This section collects ionisation energy and minimum direct gap for 14 films that contain lithium. All values are my own PBEsol results from VASP 6.6.1.

| crystal | crystal structure | film | ionisation energy (eV) | minimum direct gap (eV) |
|---|---|---|---|---|
| LiSbS2(001) | C2/c | 8.2 Å | 4.47 | 0.45 |
| CaLiN(010) | Pnma | 5.4 Å | 3.29 | 0.61 |
| LiAgF2(10-10) | R-3m | 4.3 Å | 4.88 | 1.09 |
| LiMgN(101) | – | 12 Å, Li at the surface | 3.27 | 1.27 |
| Li2Ga2TeS3(11-20) | – | 8 Å, Te at the surface | 5.78 | 1.67 |
| Li3Cu2I5(001) | – | 15 Å, Cu at the surface | 5.01 | 1.74 |
| Li3Al2GaO6(010) | C2/m | 4.3 Å | 5.46 | 2.41 |
| NaLi2H3(10-10) | P-3m1 | 10.5 Å | 3.50 | 2.53 |
| Li2ZnGeO4(010) | C2/m | 5.8 Å | 6.28 | 2.73 |
| LiH(110) | rock salt | 14.1 Å | 4.25 | 2.79 |
| LiAlH4(110) | P-43m | 11.3 Å | 7.01 | 3.65 |
| LiSi2N3(110) | Cmc2_1 | 9.2 Å | 5.58 | 3.88 |
| LiInF4(010) | Pbcn | 5.9 Å | 9.23 | 4.68 |
| Li2ZrF6(10-10) | P-31m | 17.2 Å | 8.81 | 6.77 |

At the top end of minimum direct gap is Li2ZrF6(10-10) with 6.77 eV. At the bottom end is LiSbS2(001) with 0.45 eV. As a rule, a larger minimum direct gap goes with a higher ionisation energy in this table, with some exceptions. The tendency does not hold for LiH(110) and Li2Ga2TeS3(11-20). Although LiH(110) has the larger minimum direct gap, 2.79 eV compared with 1.67 eV, its ionisation energy of 4.25 eV is lower than the 5.78 eV of Li2Ga2TeS3(11-20). There is a further exception in my results. For LiMgN(101) I obtain a minimum direct gap of 1.27 eV and an ionisation energy of 3.27 eV, whereas for LiSbS2(001) the values are 0.45 eV and 4.47 eV. So LiMgN(101) has the larger minimum direct gap, yet its ionisation energy is lower than that of LiSbS2(001). The 3 crystals that contain fluorine have a mean minimum direct gap of 4.18 eV, against 2.16 eV for the others.